The bulk modulus, maximum zone-centre phonon frequency without LO shift and elastic constant C44 below are computed values. We got them with PET-OMat-S in UPET, for 12 crystals of space group R3 that contain oxygen.

\begin{tabular}{lrrr}
\hline
crystal & bulk modulus (GPa) & max. phonon at Γ, no LO shift (cm⁻¹) & C44 (GPa) \\
\hline
Li2IrMoO6 & 153.31 & 789 & 128.2 \\
TiIn3O6 & 134.13 & 505 & 50.7 \\
Ni3SO6 & 157.49 & 704 & 66.5 \\
TiMn2MoO6 & 146.96 & 607 & 37.1 \\
TiFe2BiO6 & 138.74 & 610 & 23.5 \\
YCr2BiO6 & 147.71 & 612 & 65.7 \\
Cr2AlGaO6 & 205.40 & 673 & 114.4 \\
Li2TaAsO6 & 151.93 & 843 & 143.4 \\
Ni3SeO6 & 159.88 & 626 & 74.1 \\
SrMnFeAsO6 & 94.32 & 640 & 59.1 \\
TiCr3O6 & 165.51 & 553 & 99.5 \\
Sc2FeNiO6 & 151.74 & 587 & 53.5 \\
\hline
\end{tabular}

Put the elastic constant C44 next to the maximum zone-centre phonon frequency without LO shift. Mostly, when one goes up, so does the other. The trend isn't perfect. Compare TiCr3O6 with SrMnFeAsO6. Elastic constant C44: 99.5 GPa and 59.1 GPa. Maximum zone-centre phonon frequency without LO shift: 553 cm⁻¹ and 640 cm⁻¹. So TiCr3O6 has the higher elastic constant C44, but its maximum zone-centre phonon frequency without LO shift is lower. Which crystal has the highest maximum zone-centre phonon frequency without LO shift? That's Li2TaAsO6, at 843 cm⁻¹. The lowest belongs to TiIn3O6, at 505 cm⁻¹.